Tabulated mean nearest-neighbour distance and surface energy of films with (010) faces that contain bismuth

This memo reports the mean nearest-neighbour distance and surface energy of 16 films with (010) faces that contain bismuth. All values were calculated with PET-MAD-S 1.6 using UPET.

```
crystal            crystal structure    film  mean nearest-neighbour distance (Å)  surface energy (J/m²)
BaSrBi(010)                     Imm2   5.3 Å                                3.429                   0.36
Mg2Bi(010)                      Amm2   5.3 Å                                3.034                   0.50
InAgBi(010)                     Imm2   8.4 Å                                2.988                   0.17
BiSb(010)                     P2_1/m  11.2 Å                                2.882                   0.55
Ge2BiSbTe5(010)                   Cm  12.1 Å                                2.809                   0.09
BiSeI(010)                      Pnma   6.3 Å                                2.790                   0.40
TlBiCl4(010)                    Cmmm   5.1 Å                                2.787                   0.06
GaIn2BiSb2(010)                 Imm2   9.2 Å                                2.769                   0.44
BiSI(010)                       Pnma   4.2 Å                                2.738                   0.17
Bi2Sb2Te3Se3(010)                 Cm   6.3 Å                                2.731                   0.30
NaBiS2(010)                     Fdd2   8.7 Å                                2.654                   0.30
Na2Bi2TeS3(010)                   Cm   4.2 Å                                2.618                   0.26
CdBiS2Br(010)                   C2/m   6.0 Å                                2.609                   0.58
Ga3Bi2As(010)                   Imm2  13.0 Å                                2.559                   0.36
AgBiS(010)                      Pnma   8.8 Å                                2.486                   0.38
Li2LuBiS4(010)                  C2/m   3.8 Å                                2.408                   0.50
```

From these data, no systematic connection between surface energy and mean nearest-neighbour distance can be identified. Of the crystals in the table, CdBiS2Br(010) has the highest surface energy, at 0.58 J/m², and TlBiCl4(010) has the lowest, at 0.06 J/m².